Calculations with CHGNet 0.3.0 in the chgnet package gave the density and lattice parameter a of 7 crystals of space group P-6m2 that contain nitrogen, which are collected in this table.

| crystal | density (g/cm³) | a (Å) |
|---|---|---|
| Cd3BiAs2N | 6.2 | 4.35 |
| W6MoN7 | 14.8 | 2.87 |
| HfTaN2 | 14.5 | 3.08 |
| TaMoN2 | 12.0 | 2.93 |
| Nb2VN3 | 7.5 | 2.92 |
| Ti4ZnPbN2 | 7.1 | 3.12 |
| Nb3MoN4 | 8.4 | 2.98 |

Crystals with a higher density mostly had a smaller lattice parameter a. HfTaN2 and Nb2VN3 went against this. With a density of 14.5 g/cm³, HfTaN2 exceeded Nb2VN3, at 7.5 g/cm³, yet the lattice parameter a of HfTaN2 was 3.08 Å and thus larger than the 2.92 Å of Nb2VN3. Splitting the table into the 3 crystals that contain molybdenum and the rest gave mean lattice parameters a of 2.93 Å and 3.37 Å. The largest lattice parameter a in the table, 4.35 Å, was found for Cd3BiAs2N. The smallest, 2.87 Å, was found for W6MoN7.